The density and volume per atom of the 10 crystals of space group Pm that contain germanium in the following table are calculated values, obtained with SevenNet-0 as implemented in SevenNet. The mean atomic mass listed in the table is not a result of the calculations but follows directly from the chemical formula.

```
crystal       density (g/cm³)  volume per atom (Å³)  mean atomic mass (u)
Co3PdSiGe               8.688                12.231                 63.99
SiGe2Sn                 4.753                25.507                 73.01
Co3PtSiGe              10.575                12.369                 78.77
PdIrSiGe               10.548                15.717                 99.84
Zr2SiGeO8               5.170                11.004                 34.26
Co3NiSiGe               8.280                11.238                 56.03
Co2Ni3Pd3Ge8            8.511                14.562                 74.64
SiGe                    3.795                22.036                 50.36
HfTi2GeO8               3.713                17.697                 39.57
Ni8SiGe7                7.764                13.448                 62.88
```

Of all the crystals in the table, Co3PtSiGe shows the highest density (10.575 g/cm³) and HfTi2GeO8 the lowest (3.713 g/cm³). In general, a higher mean atomic mass goes along with a higher density in this set. This is not without exceptions. SiGe2Sn, whose mean atomic mass of 73.01 u is higher than that of Co3NiSiGe (56.03 u), has a density of 4.753 g/cm³, which is lower than the 8.280 g/cm³ of Co3NiSiGe. The lower density of SiGe2Sn compared with Co3NiSiGe, despite its heavier atoms, follows from the space those atoms occupy: the volume per atom is 25.507 Å³ for SiGe2Sn and 11.238 Å³ for Co3NiSiGe. Since density is mean atomic mass over volume per atom, the extra room outweighs the extra mass. Another case of this kind is found in SiGe and Zr2SiGeO8. At 50.36 u, the mean atomic mass of SiGe is higher than the 34.26 u of Zr2SiGeO8, but the density of SiGe, 3.795 g/cm³, is lower than the 5.170 g/cm³ of Zr2SiGeO8. With a volume per atom of 22.036 Å³, against 11.004 Å³ for Zr2SiGeO8, SiGe ends up less dense even though its atoms are heavier. Density equals mean atomic mass divided by volume per atom, and here the volume wins. Taken separately, the 4 crystals that contain cobalt average 9.014 g/cm³ in density, and the rest average 5.957 g/cm³.

It should be kept in mind that calculations like these leave open whether all of the crystals can be made, as some exist only on paper.